I computed volume per atom, band gap and formation energy for 9 crystals that contain lead with r2SCAN+rVV10, using the unnamed code. The results are in the table.

| crystal | volume per atom (Å³) | band gap (eV) | formation energy (eV/atom) |
|---|---|---|---|
| SiGe4Sn2Pb (Pm) | 27.14 | 0.0 | 0.156 |
| SnPb3O (Pm-3m) | 25.24 | 0.0 | -0.334 |
| ThNiPb (P-62m) | 22.36 | 0.0 | -0.402 |
| Pb2SeS (R-3m) | 27.55 | 0.6 | -0.703 |
| MgPbS2 (I4/mcm) | 21.61 | 0.3 | -1.064 |
| ZnPbO2 (P4mm) | 16.10 | 1.7 | -1.212 |
| PbSb2O6 (R3) | 14.42 | 1.7 | -1.332 |
| Ba2TiPbO6 (P4mm) | 14.25 | 1.5 | -2.735 |
| Nb6PbO16 (Amm2) | 12.90 | 2.1 | -2.799 |

- Of all entries, SiGe4Sn2Pb has the highest formation energy (0.156 eV/atom) and Nb6PbO16 the lowest (-2.799 eV/atom).
- A larger band gap tends to go with a lower formation energy, though not in every case.
- One exception: ZnPbO2 has a larger band gap than Ba2TiPbO6, 1.7 eV against 1.5 eV, but its formation energy is higher, -1.212 eV/atom against -2.735 eV/atom.
- Crystals that contain oxygen (5 of them) show a mean formation energy of -1.682 eV/atom. The others show -0.503 eV/atom.